A table of longitudinal speed of sound and Poisson's ratio for crystals of space group Pm that contain germanium

For 10 crystals of space group Pm that contain germanium, the longitudinal speed of sound and Poisson's ratio were calculated with PET-OMat-S in UPET, and the table gathers the results. Mean atomic masses are fixed by the formula alone and are not outputs of the calculations.

```
crystal      longitudinal speed of sound (km/s)  Poisson's ratio  mean atomic mass (u)
Si3GeSn2N8                                 6.80             0.30                  36.2
Ge2SnN4                                    5.77             0.28                  45.7
SiGe5SnC5                                  6.23             0.25                  47.5
Co2Pd2Si3Ge                                5.88             0.30                  60.9
Co3PdGe4                                   5.12             0.32                  71.7
Co3PtGe4                                   4.93             0.31                  82.8
PdPtSiGe                                   4.46             0.34                 100.6
NiPdPt2Ge4                                 4.19             0.34                 105.7
Ni3Pt5Si3Ge                                4.08             0.41                 109.0
PdPt3Si2Ge2                                4.37             0.35                 111.6
```

Where the mean atomic mass is higher, the longitudinal speed of sound is usually lower. The rule does not hold for every pair. SiGe5SnC5 has a higher mean atomic mass than Ge2SnN4 (47.5 u against 45.7 u), yet a higher longitudinal speed of sound (6.23 km/s against 5.77 km/s).